This table gives calculated values of elastic constant C11, formation energy and elastic constant C44 for 11 crystals of space group P4/mmm. The calculations were done with SevenNet-l3i5+D3(BJ) in SevenNet 0.13.0.

| crystal | C11 (GPa) | formation energy (eV/atom) | C44 (GPa) |
|---|---|---|---|
| LaAl2BiO6 | 313.87 | -2.786 | 143.17 |
| NaLaSn2O6 | 290.93 | -2.185 | 61.58 |
| CsN3 | 26.07 | -0.282 | 2.63 |
| KN3 | 44.68 | -0.278 | 1.51 |
| TiSnPb2O6 | 280.30 | -1.902 | 79.30 |
| RbNaTa2O6 | 420.86 | -2.663 | 68.57 |
| NaYSn2O6 | 302.37 | -2.089 | 59.41 |
| Sr2ScTaO6 | 334.06 | -3.227 | 65.26 |
| Ba2TaAlO6 | 305.56 | -3.036 | 115.61 |
| NaLiTa2O6 | 455.56 | -2.632 | 63.94 |
| TaAlPb2O6 | 330.62 | -2.268 | 98.90 |

The highest formation energy in this table is that of KN3, -0.278 eV/atom, while the lowest is that of Sr2ScTaO6, -3.227 eV/atom. In most cases, a crystal whose elastic constant C11 is higher has a lower formation energy.

Compared with Ba2TaAlO6, NaLiTa2O6 has the higher elastic constant C11 (455.56 GPa against 305.56 GPa), yet its formation energy of -2.632 eV/atom is higher than the -3.036 eV/atom of Ba2TaAlO6. Averaged over the 5 crystals that contain tantalum, the formation energy is -2.765 eV/atom, compared with -1.587 eV/atom for the remaining crystals.